Crystals that contain gallium: density of states near the Fermi level and formation energy

I calculated the density of states near the Fermi level and formation energy for 11 crystals that contain gallium with PBEsol, using VASP, and put the results in the table below.

| crystal | structure | DOS within 0.2 eV of the Fermi level (states/eV per atom) | formation energy (eV/atom) |
|---|---|---|---|
| GaB2AsN4 | Pm | 0.0 | −0.198 |
| GaIn3Sb3N | Amm2 | 0.3 | 0.093 |
| GaPd | P2_13 | 0.3 | −0.695 |
| Ti2GaC | R-3m | 0.3 | −0.801 |
| Ga4As3 | R-3m | 0.4 | −0.055 |
| Ga4Ni | I4/mmm | 0.4 | −0.182 |
| Ga4Ni3Pt | Cmmm | 0.4 | −0.432 |
| AlGaCo2 | P4/mmm | 0.5 | −0.490 |
| VGaO2 | R-3m | 0.6 | −1.833 |
| ScNbGa2 | P4/mmm | 0.7 | −0.437 |
| TaGa2Ni | I4/mmm | 1.2 | −0.018 |

The formation energy ranges from −1.833 eV/atom for VGaO2 up to 0.093 eV/atom for GaIn3Sb3N. The density of states near the Fermi level and the formation energy don't appear to be related in any obvious way here.